**A table of lattice parameter c, formation energy and mean nearest-neighbour distance for crystals of space group P6_322 that contain nitrogen**

For 10 crystals of space group P6_322 that contain nitrogen, the lattice parameter c, formation energy and mean nearest-neighbour distance were calculated with PET-OMat-S in UPET 0.3.1, and the results are collected below.

| crystal | c (Å) | formation energy (eV/atom) | mean nearest-neighbour distance (Å) |
|---|---|---|---|
| Ti3N | 4.8274 | −1.0125 | 2.075 |
| Mo3N | 4.7314 | −0.2526 | 2.086 |
| W3N | 4.7005 | −0.0609 | 2.111 |
| Zr3N | 5.2674 | −0.9893 | 2.271 |
| ZrMo2N3 | 5.7893 | −0.7879 | 2.214 |
| Zr3C2N | 5.4464 | −1.0774 | 2.334 |
| Co3N | 4.3305 | 0.0515 | 1.870 |
| Ni3N | 4.2865 | 0.0132 | 1.880 |
| Pt3N | 4.6951 | 0.6763 | 2.131 |
| Fe3N | 4.3150 | −0.0902 | 1.907 |

On the whole, the lattice parameter c is smaller where the formation energy is higher, although the rule is not strict. ZrMo2N3 and Ti3N provide a counterexample. The formation energy of ZrMo2N3 is higher (−0.7879 eV/atom against −1.0125 eV/atom), but the lattice parameter c of ZrMo2N3 is larger (5.7893 Å against 4.8274 Å).